The following table gathers the formation energy, longitudinal speed of sound, Poisson's ratio and density of 8 crystals of space group Cmmm that contain oxygen. All values come from calculations with MACE-MPA-0, carried out in MACE.

<table>
<tr><th>crystal</th><th>formation energy (eV/atom)</th><th>longitudinal speed of sound (km/s)</th><th>Poisson's ratio</th><th>density (g/cm³)</th></tr>
<tr><td>ScNbO4</td><td>-3.137</td><td>7.876</td><td>0.2971</td><td>4.54</td></tr>
<tr><td>ZrSiO4</td><td>-2.974</td><td>8.917</td><td>0.2804</td><td>4.81</td></tr>
<tr><td>TiGeO4</td><td>-2.475</td><td>8.211</td><td>0.2532</td><td>5.00</td></tr>
<tr><td>ScSbO4</td><td>-2.500</td><td>7.252</td><td>0.2775</td><td>5.19</td></tr>
<tr><td>NaSrSn2O6</td><td>-1.900</td><td>5.790</td><td>0.2646</td><td>5.46</td></tr>
<tr><td>ZrGeO4</td><td>-2.559</td><td>7.707</td><td>0.2891</td><td>5.47</td></tr>
<tr><td>Y4TeSeO4</td><td>-3.089</td><td>4.278</td><td>0.3521</td><td>5.59</td></tr>
<tr><td>YTaO4</td><td>-3.321</td><td>6.314</td><td>0.3083</td><td>6.80</td></tr>
</table>

The Poisson's ratio ranges from 0.2532 for TiGeO4 up to 0.3521 for Y4TeSeO4. The table suggests that the Poisson's ratio generally runs against the formation energy: crystals whose formation energy is higher mostly have a Poisson's ratio that is lower. Looking closely, NaSrSn2O6 and TiGeO4 do not fit the pattern. The formation energy is -1.900 eV/atom for NaSrSn2O6 and -2.475 eV/atom for TiGeO4, while the Poisson's ratio is 0.2646 for NaSrSn2O6 and 0.2532 for TiGeO4, so the Poisson's ratio of NaSrSn2O6 is higher.